Crystals that contain gold: calculated mean nearest-neighbour distance and maximum zone-centre phonon frequency without LO shift

In this example we consider 10 crystals that contain gold. For each of them the mean nearest-neighbour distance and maximum zone-centre phonon frequency without LO shift were calculated at the HSE06 level using the unnamed plane-wave code, and the results are collected in the following table.

```
crystal       structure  mean nearest-neighbour distance (Å)  max. phonon at Γ, no LO shift (cm⁻¹)
Au5Sn               R32                               2.9340                                 130.5
In2Au      antifluorite                               2.8527                                 117.0
Au2Pt              Immm                               2.8488                                 136.5
In7Au4Sn          P-43m                               2.8503                                 146.1
Au7Sn             Fm-3m                               2.9527                                 138.2
Al3Au5             Cmmm                               2.7183                                 282.9
GaAuS2            I-42d                               2.3523                                 359.0
Au3N          ReO3 type                               2.1400                                 469.0
InAg2Au          P4/mmm                               2.9243                                 143.4
Ca2AuBrO2          R-3m                               2.2806                                 609.4
```

There is a general tendency for the mean nearest-neighbour distance to be smaller where the maximum zone-centre phonon frequency without LO shift is higher. The trend does not hold for Au7Sn and In2Au. Although the maximum zone-centre phonon frequency without LO shift of Au7Sn is higher (138.2 cm⁻¹ compared with 117.0 cm⁻¹), its mean nearest-neighbour distance of 2.9527 Å is larger than the 2.8527 Å of In2Au.

One more exception can be observed. Here InAg2Au shows a higher maximum zone-centre phonon frequency without LO shift than Au2Pt, with 143.4 cm⁻¹ against 136.5 cm⁻¹, while the mean nearest-neighbour distance of InAg2Au (2.9243 Å) is larger than that of Au2Pt (2.8488 Å). Of the crystals in the table, Ca2AuBrO2 has the highest maximum zone-centre phonon frequency without LO shift, 609.4 cm⁻¹, and In2Au has the lowest, 117.0 cm⁻¹. Of the crystals in the table, 3 contain indium. Their mean maximum zone-centre phonon frequency without LO shift is 135.5 cm⁻¹, whereas the remaining crystals have a mean of 303.6 cm⁻¹.